# Elastic constant C12, Young's modulus and entropy at 298 K of crystals that contain titanium

The elastic constant C12, Young's modulus and entropy at 298 K of 6 crystals that contain titanium are collected here. Each value is the result of a calculation with PET-OMAD-S in UPET.

```
crystal  structure  C12 (GPa)  Young's modulus (GPa)  entropy at 298 K (J/(K·mol of atoms))
Ti3Ga     P6_3/mmc        123                  150.9                                  28.88
TiBe     CsCl type        102                  185.7                                  18.29
TiAlRu2    Heusler        136                  249.7                                  25.89
TiRu     CsCl type        111                  265.0                                  26.74
Ti2Fe       I4/mcm        142                   71.3                                  31.09
TiB2        P6/mmm         62                  555.1                                   9.22
```

Among these crystals, Ti2Fe has the highest entropy at 298 K (31.09 J/(K·mol of atoms)) and TiB2 the lowest entropy at 298 K (9.22 J/(K·mol of atoms)). Where the entropy at 298 K is higher, the elastic constant C12 is mostly higher too. Ti3Ga and TiAlRu2 go against this. Although Ti3Ga has the higher entropy at 298 K of the two (28.88 J/(K·mol of atoms) and 25.89 J/(K·mol of atoms)), its elastic constant C12 of 123 GPa is lower than the 136 GPa of TiAlRu2.